The formation energy, minimum optical phonon frequency and mean nearest-neighbour distance of crystals that contain titanium

In this table you will find 12 crystals that contain titanium. I computed their formation energy, minimum optical phonon frequency and mean nearest-neighbour distance with PBEsol, running VASP.

```
crystal     structure  formation energy (eV/atom)  min. optical phonon at Γ (cm⁻¹)  mean nearest-neighbour distance (Å)
TiMoCN         P4/mmm                     −0.7761                              189                                 2.13
TiNbMo2       Heusler                     −0.1005                              181                                 2.74
Hf2TiSiO8       I-4m2                     −3.3066                              112                                 1.78
ZrHf2TiO8        C222                     −3.4774                              104                                 2.00
Zr3TiO8         I-42m                     −3.4435                               98                                 1.98
MgTiPd2        P4/mmm                     −0.6183                               95                                 2.70
Ti2SiGe          Pmmm                     −0.5635                               90                                 2.62
Mg2HfTiO6        P4mm                     −2.8986                               58                                 1.92
HfTiPb2O6         R3m                     −2.5298                              −67                                 2.06
TiInP2         P4/mmm                     −0.3802                              −76                                 2.57
SrCaTiSnO6       P4mm                     −2.7417                             −103                                 2.08
Mg2HfTiO6        I4/m                     −2.8999                             −266                                 2.01
```

Of the crystals in the table, TiMoCN has the highest minimum optical phonon frequency (189 cm⁻¹) and Mg2HfTiO6 (I4/m) the lowest (−266 cm⁻¹). Knowing the minimum optical phonon frequency of a crystal in this table tells us little about its mean nearest-neighbour distance.

Negative numbers in the frequency column are not physical frequencies below zero. They stand for imaginary frequencies, and these indicate that the structure is unstable in this form. Keep in mind that some of these crystals exist only on paper, and calculations like these do not show which of them can be made.